**Properties of crystals of space group P-42m: formation energy, electronic permittivity and static permittivity**

The table below lists the formation energy, electronic permittivity and static permittivity of 10 crystals of space group P-42m, calculated with PBE in VASP.

```
crystal       formation energy (eV/atom)  electronic relative permittivity  static relative permittivity
ZrHf2TiO8                         −3.373                               5.6                         32.22
Zr2HfTiO8                         −3.351                               5.7                         32.53
NaLi2TiCuSe4                      −1.047                               4.7                          6.95
ScAl2InN4                         −1.000                               6.0                         10.89
Mg2ZnCdSe4                        −0.949                               5.9                          8.99
Li2HgI4                           −0.943                               4.1                          7.52
ScAlGa2N4                         −0.916                               6.0                         11.24
Sc2GaInN4                         −0.849                               6.8                         12.78
ScAlIn2N4                         −0.654                               6.7                         11.97
Al2GaInP4                         −0.463                               9.4                         11.96
```

The highest formation energy belongs to Al2GaInP4 (−0.463 eV/atom), the lowest to ZrHf2TiO8 (−3.373 eV/atom). A higher electronic permittivity tends to go with a higher formation energy, although the relation is not strict. Against this tendency, the formation energy of Zr2HfTiO8 is lower than that of Li2HgI4, −3.351 eV/atom as opposed to −0.943 eV/atom, even though Zr2HfTiO8 has the higher electronic permittivity of the two (5.7 as opposed to 4.1). The 3 crystals that contain titanium have a mean formation energy of −2.590 eV/atom, compared with −0.825 eV/atom for the rest.